**Computed values of minimum optical phonon frequency and bulk modulus for crystals that contain sodium**

Listed here are the minimum optical phonon frequency and bulk modulus of 14 crystals that contain sodium, each value calculated with PET-MAD-S 1.6 in UPET.

| crystal | structure | min. optical phonon at Γ (cm⁻¹) | bulk modulus (GPa) |
|---|---|---|---|
| Na2LiSc3S6 | P2/m | 119 | 77 |
| NaZrAl4 | Pm | 70 | 67 |
| NaAuAs | P6_3/mmc | 23 | 43 |
| NaCdSi | P4/nmm | 76 | 25 |
| Na3Li3P2 | P3m1 | 74 | 30 |
| Na2LiAs3S6 | P2/m | -362 | 63 |
| Na2Be2SbAs | P-6m2 | 56 | 38 |
| NaAgBrCl | R3m | 72 | 34 |
| RbNaF2 | P4/mmm | -131 | 36 |
| Na2Bi2TeS3 | Cm | 42 | 35 |
| NaBiTeSe | R3m | 64 | 32 |
| NaAgICl | P4/mmm | -57 | 30 |
| NaSr2AsI2 | P-6m2 | 34 | 26 |
| NaAgF2 | R-3m | 82 | 59 |

In this table the highest minimum optical phonon frequency belongs to Na2LiSc3S6, with 119 cm⁻¹, and the lowest minimum optical phonon frequency to Na2LiAs3S6, with -362 cm⁻¹. There is no clear tendency linking the bulk modulus with the minimum optical phonon frequency among these crystals.

Where the table gives a phonon frequency below zero, the frequency is in fact imaginary. I take this to mean that the structure is not stable in this form.